### Computed values for point defects in crystals that contain silicon: maximum gap near the Fermi level, outward shift of the neighbours, maximum shift of a host atom and defect formation energy

This table collects the calculated maximum gap near the Fermi level, outward shift of the neighbours, maximum shift of a host atom and defect formation energy of 8 point defects in crystals that contain silicon. All values come from PBE calculations carried out in GPAW.

| crystal | crystal structure | defect | max. gap near the Fermi level (eV) | mean outward shift of neighbours (Å) | max. shift of a host atom (Å) | defect formation energy (eV) |
|---|---|---|---|---|---|---|
| Si7Sn | P-4m2 | Sn-on-Si antisite (site 1 of 4), cell of 32 atoms | 0.236 | 0.166 | 0.18 | −0.14 |
| SiGe | Imm2 | Ge-on-Si antisite, −1.2% biaxial strain in the (110) plane, cell of 32 atoms | 0.445 | 0.043 | 0.04 | −0.09 |
| Si5Ge | P2/m | Si-on-Ge antisite, cell of 24 atoms | 0.593 | −0.037 | 0.04 | 0.04 |
| SiGe2 | P3m1 | Si-on-Ge antisite (site 3 of 8), cell of 36 atoms | 0.468 | −0.044 | 0.05 | 0.07 |
| Si2GeSnO8 | Cmmm | O vacancy (next to 1 O, 2 Si and 1 Sn), cell of 23 atoms | 2.306 | −0.222 | 0.81 | 3.55 |
| Si2SnC3 | Imm2 | C-on-Si antisite, cell of 30 atoms | 1.040 | −0.233 | 0.24 | 3.90 |
| Si4GeC5 | Cm | Ge-on-C antisite (site 5 of 5), cell of 30 atoms | 0.856 | 0.279 | 0.28 | 4.05 |
| SiC | wurtzite | Si-on-C antisite, +1.5% biaxial strain in the (0001) plane, cell of 36 atoms | 1.823 | 0.251 | 0.26 | 4.21 |

Where the maximum gap near the Fermi level is larger, the maximum shift of a host atom is generally larger too. One departure from the tendency involves the Si-on-Ge antisite in Si5Ge and the Sn-on-Si antisite in Si7Sn. Although the Si-on-Ge antisite in Si5Ge has the larger maximum gap near the Fermi level of the two, at 0.593 eV against 0.236 eV, its maximum shift of a host atom of 0.04 Å is smaller than the 0.18 Å of the Sn-on-Si antisite in Si7Sn. The 3 crystals that contain tin have a mean maximum shift of a host atom of 0.41 Å, against 0.13 Å for the rest. All defects are taken to be neutral, with energies referred to exchange of atoms with the pure elements.